**Computed density and lattice parameter a of crystals of the CsCl type**

Here we turn to 8 crystals of the CsCl type. Their density and lattice parameter a, as listed in the table, come from calculations with r2SCAN+SOC performed in the unnamed code. Only the mean atomic mass is independent of the calculations. It is obtained from the formula of each crystal.

```
crystal  density (g/cm³)  a (Å)  mean atomic mass (u)
RbBr                 3.9  4.128                    83
CsBr                 4.4  4.324                   106
BaZn                 5.0  4.079                   101
LaAl                 5.0  3.811                    83
AlNi                 6.1  2.863                    43
RuSi                 8.7  2.913                    65
TaV                 12.3  3.153                   116
TaRu                14.9  3.154                   141
```

Of the crystals listed, CsBr has the largest lattice parameter a, at 4.324 Å, and AlNi the smallest, at 2.863 Å. Broadly speaking, density and lattice parameter a move in opposite directions: the crystals whose density is higher mostly show a smaller lattice parameter a. The tendency is not without exceptions. Thus TaRu has a higher density than AlNi (14.9 g/cm³ against 6.1 g/cm³), yet its lattice parameter a is larger: 3.154 Å compared with 2.863 Å.